Calculated Young's modulus, bulk modulus, formation energy and lattice parameter a of crystals of space group Pmmm that contain carbon

I ran PET-OMat-S calculations in UPET for 13 crystals of space group Pmmm that contain carbon. The table gives the resulting Young's modulus, bulk modulus, formation energy and lattice parameter a for each of them.

```
crystal	Young's modulus (GPa)	bulk modulus (GPa)	formation energy (eV/atom)	a (Å)
ErTiC4	275.9	183	0.12	2.670
ErHfC4	192.6	166	0.28	2.724
ErScC4	233.9	171	0.08	2.725
Cr3NiC4	309.5	283	0.31	2.884
VCr3C4	448.5	274	-0.03	2.893
NbCr5C6	356.7	235	0.07	2.953
NbCr3C4	336.9	227	0.04	2.994
TiCrCN	322.5	208	-0.68	3.018
TiTa2VC4	447.5	284	-0.67	3.101
TiTa7C8	450.0	312	-0.69	3.157
HfTa3C4	458.3	291	-0.75	3.192
ZrNbCN	365.9	252	-1.08	3.226
Mn3In2Re3C2	207.4	152	0.17	4.011
```

The highest formation energy in the table belongs to Cr3NiC4 (0.31 eV/atom), the lowest to ZrNbCN (−1.08 eV/atom). On the whole, formation energy falls as Young's modulus rises in this table, though not in every case. Compare Cr3NiC4 with ErScC4: with Young's modulus values of 309.5 GPa and 233.9 GPa, the Young's modulus of Cr3NiC4 is higher. Its formation energy, however, is higher, at 0.31 eV/atom against 0.08 eV/atom.